### Minimum direct gaps for a set of crystals of two elements

VASP calculations with G0W0@PBE gave the minimum direct gaps of the 10 crystals of two elements in the table. Structures were relaxed beforehand with LDA. Unlike the other columns, the mean atomic mass is fixed by the formula alone.

| crystal | structure | mean atomic mass (u) | minimum direct gap (eV) |
|---|---|---|---|
| MgO | zinc blende | 20.2 | 6.00 |
| ZrO2 | P4_2/nmc | 41.1 | 5.69 |
| ZrO2 | fluorite | 41.1 | 5.27 |
| ZrO2 | P2_1/c | 41.1 | 5.24 |
| SnO2 | I4_1/amd | 50.2 | 3.88 |
| SnO2 | P3_221 | 50.2 | 2.79 |
| GaP | R-3m | 50.3 | 1.87 |
| HfO2 | P4_2/mnm | 70.2 | 5.66 |
| InP | zinc blende | 72.9 | 1.37 |
| BaO | rock salt | 76.7 | 3.09 |

On the whole, the minimum direct gap is smaller for crystals whose mean atomic mass is higher. An exception: HfO2 has a higher mean atomic mass than SnO2 (I4_1/amd) (70.2 u against 50.2 u), yet its minimum direct gap is larger (5.66 eV against 3.88 eV). Likewise, BaO has a higher mean atomic mass than GaP (76.7 u vs. 50.3 u), while its minimum direct gap is larger (3.09 eV vs. 1.87 eV).